Crystals that contain indium: Debye temperature and elastic constant C44

Debye temperature and elastic constant C44, calculated with PET-OMAD-S in UPET 0.3.1, for 9 crystals that contain indium. Values are below. Mean atomic mass here is a formula value, not an output of the runs.

| crystal | mean atomic mass (u) | elastic Debye temperature (K) | C44 (GPa) |
|---|---|---|---|
| ZnInAsTe (R3m) | 95.68 | 223 | 19 |
| InCuAu2Sn (P3m1) | 138.20 | 138 | 21 |
| AlIn4Sb4As (R3m) | 104.82 | 217 | 20 |
| GaInB2N4 (P3m1) | 32.77 | 581 | 103 |
| Al3InSb4 (P-4m2) | 85.35 | 253 | 34 |
| KIn6Ag4 (P-6m2) | 105.41 | 189 | 22 |
| ScInN2 (I-42d) | 46.95 | 389 | 62 |
| Al3InSb4 (P-43m) | 85.35 | 253 | 34 |
| AlInO3 (R3c) | 37.96 | 599 | 89 |

Trend: higher mean atomic mass, lower elastic constant C44. It holds for most rows, not all. One case that does not fit: InCuAu2Sn against ZnInAsTe. The mean atomic mass of InCuAu2Sn is higher (138.20 u against 95.68 u). Its elastic constant C44 is higher (21 GPa against 19 GPa). Elastic constant C44 runs from 19 GPa for ZnInAsTe up to 103 GPa for GaInB2N4.